In GPAW, we ran GLLB-SC calculations on 13 crystals of space group C2/m. The table holds the resulting effective electron mass and band gap. Before these calculations, the structures had been relaxed with another method, PBE. Keep in mind that the mean atomic mass is given by the formula. It is not an output of the calculations.

| crystal | electron mass (mₑ) | band gap (eV) | mean atomic mass (u) |
|---|---|---|---|
| NaLi3C2O6 | 0.8 | 8.165 | 13.7 |
| Na2CO3 | 0.7 | 8.095 | 17.7 |
| Li2AlGaO4 | 0.5 | 7.355 | 21.8 |
| Sc2Si2O7 | 2.2 | 7.865 | 23.5 |
| Mg3Zn2O5 | 0.3 | 4.531 | 28.4 |
| MgGeO3 | 0.4 | 5.323 | 29.0 |
| Mg3Zn2Be3S8 | 0.8 | 2.457 | 30.4 |
| Sc2GaN3 | 0.4 | 2.430 | 33.6 |
| ScGaN2 | 0.2 | 2.807 | 35.7 |
| Ga2O3 | 0.3 | 4.188 | 37.5 |
| Sc3InN4 | 0.5 | 2.583 | 38.2 |
| Sc3AlIn2N6 | 0.6 | 3.460 | 39.6 |
| GePbI4 | 0.5 | 2.189 | 131.2 |

The band gap ranges from 2.189 eV for GePbI4 to 8.165 eV for NaLi3C2O6. As a tendency, a crystal with a larger band gap has a lower mean atomic mass. Not every pair fits. Take Sc3AlIn2N6 (band gap 3.460 eV, mean atomic mass 39.6 u) and Sc2GaN3 (band gap 2.430 eV, mean atomic mass 33.6 u): Sc3AlIn2N6 has the larger band gap, yet its mean atomic mass is higher. Comparing Ga2O3 with Mg3Zn2Be3S8 gives another case of this kind. Of the two, Ga2O3 has the larger band gap (4.188 eV, compared with 2.457 eV), yet its mean atomic mass (37.5 u) is higher than that of Mg3Zn2Be3S8 (30.4 u).